## Crystals of space group P-42m: calculated mean nearest-neighbour distance, density, band gap and formation energy

The table lists the mean nearest-neighbour distance, density, band gap and formation energy of 12 crystals of space group P-42m, calculated with PBE in VASP.

| crystal | mean nearest-neighbour distance (Å) | density (g/cm³) | band gap (eV) | formation energy (eV/atom) |
|---|---|---|---|---|
| MgZn5Bi4 | 2.853 | 6.736 | 0.00 | 0.1902 |
| Zn2CdSb2P4 | 2.603 | 4.495 | 0.00 | 0.1721 |
| In4Sb2AsP | 2.699 | 5.228 | 0.00 | −0.1434 |
| Al2GaInSb4 | 2.725 | 4.760 | 0.26 | −0.1442 |
| Al5Au4Sn3 | 2.688 | 8.342 | 0.00 | −0.2799 |
| Cu2HgI4 | 2.674 | 5.655 | 0.28 | −0.3388 |
| CaCdHg6S8 | 2.598 | 6.106 | 0.23 | −0.4018 |
| ScAlIn2N4 | 2.018 | 5.233 | 1.36 | −0.6537 |
| Al2HgS4 | 2.331 | 3.909 | 1.45 | −0.8023 |
| Sc2GaInN4 | 2.056 | 4.816 | 1.52 | −0.8492 |
| NaLi2HfCuSe4 | 2.590 | 4.117 | 2.25 | −1.0666 |
| CaZnCd2O4 | 2.104 | 5.132 | 0.88 | −1.5546 |

- Of all entries, MgZn5Bi4 has the largest mean nearest-neighbour distance (2.853 Å) and ScAlIn2N4 the smallest mean nearest-neighbour distance (2.018 Å).
- Most crystals with a higher formation energy also show a larger mean nearest-neighbour distance.
- ScAlIn2N4 and NaLi2HfCuSe4 are one exception to this tendency: ScAlIn2N4 has the higher formation energy (−0.6537 eV/atom against −1.0666 eV/atom), yet its mean nearest-neighbour distance is smaller (2.018 Å against 2.590 Å).

With PBE, calculated band gaps are usually too small compared with measurement. A calculated result does not prove that a crystal can be made. Some of the crystals in this set exist only on paper.